Computed gap between filled and empty levels and maximum atomic spin moment of point defects in crystals that contain iodine

For 10 point defects in crystals that contain iodine we compute the gap between filled and empty levels and maximum atomic spin moment with PBEsol in Quantum ESPRESSO 7.5. The table gives the values.

\begin{tabular}{lrrrr}
\hline
crystal & crystal structure & defect & gap between filled and empty levels (eV) & max. spin moment of an atom (μB) \\
\hline
K3Mo2IO7 & P6\_3/mmc & V-doped, cell of 26 atoms & 0.000 & 0.32 \\
KI & rock salt & I interstitial, cell of 33 atoms & 0.000 & 0.30 \\
BaIF & P4/nmm & 12.5\% O & 0.000 & 0.43 \\
Cs2ZrI6 & Fm-3m & 25\% Ba & 0.000 & 0.32 \\
Cs3I2Br & Cmmm & Br vacancy, cell of 23 atoms & 0.023 & 0.02 \\
CsI & rock salt & I vacancy, cell of 31 atoms & 0.029 & 0.02 \\
PbI2 & – & Tl-doped, sheet, cell of 36 atoms & 0.124 & 0.21 \\
Li4PbSe2I2 & P4/mmm & 25\% Sb & 0.269 & 0.21 \\
LiIO3 & P6\_3 & 5.56\% N & 0.476 & 0.58 \\
CrH12IN4Cl2 & C2/m & Br-doped, cell of 40 atoms & 2.096 & 2.46 \\
\hline
\end{tabular}

For these crystals, knowing the gap between filled and empty levels tells us little about the maximum atomic spin moment.